I ran PBEsol calculations in VASP for 13 crystals that contain germanium, and the table collects the resulting density and volume per atom.

```
crystal             density (g/cm³)  volume per atom (Å³)
Ti2GeC (P6_3/mmc)             5.755                 13.01
Si5Ge2 (R3m)                  3.267                 20.75
Ge5Sn4Pb (R3m)                5.931                 29.27
PdPtSiGe (Pmn2_1)            10.855                 15.38
Si3Ge5Sn2 (R3m)               4.734                 24.02
Sc2ZnGeN4 (P-6m2)             4.850                 12.15
SiGe2Sn3 (Imm2)               5.268                 27.82
Y4Mg2GeSb3 (Amm2)             5.629                 24.84
Nb3Si4Ge2C5 (Cm)              5.750                 12.30
Co2Pt2GePb (P-6m2)           14.210                 15.34
Ti3NbSi4Ge4 (C2)              5.996                 14.76
Co3IrSi3Ge (Pm)               8.861                 12.32
NiPdGe (P6_3/mmc)            10.120                 13.00
```

Knowing the volume per atom of a crystal in this table does not help much in guessing its density. It helps to remember how density is built: mean atomic mass in u, divided by volume per atom in Å³, then multiplied by 1.6605 to arrive at g/cm³.

Of all the crystals in the table, Ge5Sn4Pb has the largest volume per atom, 29.27 Å³. The smallest volume per atom, 12.15 Å³, belongs to Sc2ZnGeN4. Averaging the volume per atom gives 27.04 Å³ for the 3 crystals that contain tin and 15.38 Å³ for all the others.